### Calculated maximum gap near the Fermi level and change in volume per atom of carbon-doped crystals

The following table contains the maximum gap near the Fermi level and change in volume per atom of 8 carbon-doped crystals. These values were obtained by calculation with HSE06, run in the unnamed code.

| crystal | crystal structure | defect | max. gap near the Fermi level (eV) | change in volume (%) |
|---|---|---|---|---|
| CaPdBN | P4/nmm | C-doped, cell of 32 atoms | 0.290 | 0.4 |
| Bi2SeO2 | I4/mmm | C-doped, cell of 25 atoms | 1.297 | 6.5 |
| GaCuSe2 | I-42d | C-doped, cell of 40 atoms | 0.958 | −3.1 |
| ZnTe | zinc blende | C-doped, cell of 32 atoms | 1.862 | −1.8 |
| SiO2 | P4_12_12 | C-doped, cell of 48 atoms | 7.430 | −6.9 |
| CuSbS2 | Pnma | C-doped, cell of 32 atoms | 1.162 | −1.7 |
| ZnS | P6_3mc | C-doped, cell of 48 atoms | 1.788 | −1.2 |
| ZrSiO4 | I4_1/amd | C-doped, cell of 36 atoms | 2.717 | 1.3 |

The change in volume per atom ranged from −6.9 % for C-doped SiO2 to 6.5 % for C-doped Bi2SeO2. The values did not reveal any clear connection between the change in volume per atom and the maximum gap near the Fermi level.